## A survey of effective hole mass and elastic constant C11 in crystals of four elements

The 9 crystals of four elements in the table below are compared by their effective hole mass and elastic constant C11. Every entry is a calculated value, obtained with PBEsol as implemented in SIESTA 5.4.2.

```
crystal              hole mass (mₑ)  C11 (GPa)
MgHgTeSe (R3m)                0.112      72.32
MgCdHgTe3 (P3m1)              0.130      65.73
Mg2AlAuTe4 (I-42m)            0.328      54.38
Mg2AlAgTe4 (I-42m)            0.389      54.34
LiMg2AlSe4 (I-42m)            0.619      55.99
Sr2H2BrCl (P4mm)              0.796      77.59
Ba3ZrHf2O9 (P4/mmm)           1.171     339.05
Ba2TiPbO6 (Fm-3m)             1.194     282.22
Ba3Hf2PbO9 (P4/mmm)           1.624     301.39
```

The elastic constant C11 ranges from 54.34 GPa for Mg2AlAgTe4 to 339.05 GPa for Ba3ZrHf2O9. Read row by row, the table suggests that the elastic constant C11 mostly follows the effective hole mass upward.

One departure from the rule concerns Mg2AlAgTe4 and MgHgTeSe. Although Mg2AlAgTe4 has the larger effective hole mass (0.389 mₑ, compared with 0.112 mₑ), its elastic constant C11 of 54.34 GPa is lower than the 72.32 GPa of MgHgTeSe. Averaged over the 3 crystals that contain barium, the elastic constant C11 is 307.55 GPa. For the remainder, the average is 63.39 GPa.